# Crystals that contain yttrium: computed volume per atom and band gap

This table holds 10 crystals that contain yttrium. Its columns give the volume per atom and band gap. All values came from r2SCAN calculations in GPAW 26.7.0.

\begin{tabular}{lrr}
\hline
crystal & volume per atom (Å³) & band gap (eV) \\
\hline
Y2Sc3InN6 (C2/m) & 12.660 & 0.99 \\
Y2WO6 (Cmce) & 12.875 & 0.88 \\
LuYO3 (P6\_3/mmc) & 14.809 & 3.58 \\
YNbV5Sn6 (Cmm2) & 19.008 & 0.00 \\
YSF (R-3m) & 19.376 & 3.44 \\
YNb2V4Sn6 (C222) & 19.510 & 0.00 \\
Y3InP3N (P4/mmm) & 20.807 & 0.00 \\
YAgSn (P6\_3mc) & 23.756 & 0.00 \\
Y5Ge3 (P6\_3/mcm) & 25.119 & 0.00 \\
Rb2NaYCl6 (Fm-3m) & 29.933 & 5.67 \\
\hline
\end{tabular}

The volume per atom ranged from 12.660 Å³ for Y2Sc3InN6 to 29.933 Å³ for Rb2NaYCl6. Band gap and volume per atom showed no clear relation in this table.